The maximum gap near the Fermi level and change in volume per atom of gallium-doped crystals, as calculated

Listed below are 15 gallium-doped crystals with their maximum gap near the Fermi level and change in volume per atom. All values were calculated with PBEsol in GPAW 26.7.0.

| crystal | crystal structure | defect | max. gap near the Fermi level (eV) | change in volume (%) |
|---|---|---|---|---|
| SiSn | zinc blende | Ga-doped, cell of 32 atoms | 0.48 | -1.30 |
| CdS | zinc blende | Ga-doped, cell of 32 atoms | 0.93 | -0.19 |
| Si2Ge | Cm | Ga-doped, cell of 24 atoms | 0.25 | 0.71 |
| Si5SnC6 | Cm | Ga-doped, cell of 24 atoms | 0.97 | 1.81 |
| Zn2CdS3 | P3m1 | Ga-doped, cell of 36 atoms | 1.09 | -0.09 |
| LiC | Immm | Ga-doped, cell of 32 atoms | 1.01 | 4.43 |
| AlF3 | R-3c | Ga-doped, cell of 32 atoms | 6.67 | 0.68 |
| Rb2PbCl6 | Fm-3m | Ga-doped, cell of 36 atoms | 2.15 | -2.53 |
| VAlC2 | R3m | Ga-doped, cell of 28 atoms | 0.80 | 0.46 |
| PbF2 | Pnma | Ga-doped, cell of 24 atoms | 2.34 | -2.30 |
| MgSiAs2 | I-42d | Ga-doped, cell of 32 atoms | 1.07 | 0.76 |
| SiC | Imm2 | Ga-doped, −3% biaxial strain in the (110) plane, cell of 32 atoms | 0.69 | 0.93 |
| SiGe | Cc | Ga-doped, cell of 32 atoms | 0.29 | 0.57 |
| ZrSiC2 | P6_3mc | Ga-doped, cell of 32 atoms | 0.85 | 1.27 |
| Si3Ge2 | C2/m | Ga-doped, cell of 30 atoms | 0.31 | 0.10 |

The change in volume per atom ranges from -2.53 % for Ga-doped Rb2PbCl6 to 4.43 % for Ga-doped LiC. Within this table, the change in volume per atom gives no clear indication of the maximum gap near the Fermi level. The 5 crystals that contain carbon have a mean change in volume per atom of 1.78 %, and the others one of -0.36 %.